## Comparing mean nearest-neighbour distance and minimum direct gap across films that contain lithium

This table gives calculated mean nearest-neighbour distance and minimum direct gap for 16 films that contain lithium. All values come from PBE calculations that we run in GPAW 26.7.0.

```
crystal	crystal structure	film	mean nearest-neighbour distance (Å)	minimum direct gap (eV)
Li2Zn2AsP(11-20)	R3m	6.2 Å	2.462	1.080
LiGaS2(11-20)	R3m	3.6 Å	2.354	3.257
LiAlS2(11-20)	R3m	5.7 Å	2.227	2.050
Li3Bi(10-11)	P6_3/mmc	11.2 Å	2.731	0.623
Li4In2Te3(111)	–	11 Å, In at the surface	2.916	1.900
Li4Cu2Te3(111)	–	11 Å, Cu at the surface	2.741	0.918
Li2Ga2TeSe3(11-20)	–	8 Å, Te at the surface	2.429	1.248
Li3Sb(110)	Fm-3m	4.6 Å	2.651	0.601
Li2ICl(11-20)	R-3m	8.0 Å	2.460	3.950
LiCl(110)	rock salt	14.3 Å	2.461	5.166
LiBiI4(110)	Imma	6.3 Å	2.862	2.246
Li2Te(111)	–	11 Å, Li at the surface	2.779	3.078
Li2Ga2Se3S(11-20)	–	8 Å, S at the surface	2.339	1.414
Li3PSe4(100)	I-42m	14.9 Å	2.340	1.426
Na2LiGaAs2(110)	Cmce	4.6 Å	2.620	1.031
Li3LaSeC(11-20)	P3m1	6.1 Å	2.241	1.019
```

LiCl(110) has the largest minimum direct gap in the table (5.166 eV), and Li3Sb(110) has the smallest minimum direct gap (0.601 eV). The mean nearest-neighbour distance does not follow the minimum direct gap in any clear way here.